## Computed band gap and volume per atom, crystals of space group R-3c

For 16 crystals of space group R-3c, band gap and volume per atom were calculated with WC, using SIESTA 5.4.2. The results are collected below. The mean atomic masses were not computed but derived from the formulas.

| crystal | mean atomic mass (u) | band gap (eV) | volume per atom (Å³) |
|---|---|---|---|
| CuAu2Sn3 | 135.60 | 0.00 | 21.489 |
| CuPd2Sn3 | 105.42 | 0.00 | 19.683 |
| Ni2CuSn3 | 89.51 | 0.00 | 17.228 |
| Li2I3 | 78.92 | 0.00 | 29.174 |
| CuBiO3 | 64.10 | 0.00 | 13.275 |
| In2O3 | 55.53 | 0.85 | 13.047 |
| Ag2F3 | 54.55 | 0.00 | 15.284 |
| Li2Br3 | 50.72 | 0.00 | 22.787 |
| LiTaO3 | 47.18 | 3.15 | 10.645 |
| Y2O3 | 45.16 | 4.38 | 14.353 |
| ScInO3 | 41.55 | 1.80 | 12.271 |
| NbCuO3 | 40.89 | 0.36 | 10.981 |
| YScO3 | 36.37 | 3.72 | 12.289 |
| YAlO3 | 32.78 | 5.04 | 10.100 |
| LiNbO3 | 29.57 | 2.41 | 10.704 |
| ScAlO3 | 23.99 | 3.98 | 9.469 |

The volume per atom ranges from 9.469 Å³ for ScAlO3 to 29.174 Å³ for Li2I3. Volume per atom and mean atomic mass mostly change together, with larger volumes per atom going along with higher mean atomic masses. The trend does not always hold. YScO3 has a larger volume per atom than LiTaO3 (12.289 Å³ against 10.645 Å³), yet its mean atomic mass is lower: 36.37 u compared with 47.18 u. Li2Br3 and Ni2CuSn3 also run against the trend. The volume per atom of Li2Br3 is larger (22.787 Å³ against 17.228 Å³), but the mean atomic mass of Li2Br3, 50.72 u, is lower than the 89.51 u found for Ni2CuSn3.